Listed below are 10 crystals of three elements together with their effective hole mass, effective electron mass and band gap. Each value is the result of an rVV10 calculation performed in VASP 6.6.1.

| crystal | structure | hole mass (mₑ) | electron mass (mₑ) | band gap (eV) |
|---|---|---|---|---|
| H11C16N3 | P-1 | 2.42 | 5.4 | 1.7 |
| WMoO6 | Pmc2_1 | 1.75 | 0.9 | 1.4 |
| WMoO6 | Pmn2_1 | 1.80 | 0.8 | 1.3 |
| Mo4Te7Se | P3m1 | 1.39 | 0.8 | 0.4 |
| Mo4Te7Se | Pm | 1.78 | 0.6 | 0.6 |
| W2Te3S | Cm | 1.40 | 0.5 | 0.6 |
| PbSeO3 | P2_1/m | 2.12 | 0.5 | 2.7 |
| GeSnO2 | Cmc2_1 | 1.13 | 0.4 | 1.5 |
| ZnPbTe2 | P3m1 | 0.38 | 0.3 | 0.3 |
| Sn2SeS | Pmn2_1 | 0.30 | 0.2 | 0.7 |

Crystals with a larger effective electron mass tend to have a larger effective hole mass as well, although the relation is not strict. One departure from the trend concerns WMoO6 (Pmc2_1) and PbSeO3. With an effective electron mass of 0.9 mₑ, WMoO6 (Pmc2_1) lies above PbSeO3 at 0.5 mₑ, but its effective hole mass, 1.75 mₑ, is smaller than that of PbSeO3, 2.12 mₑ.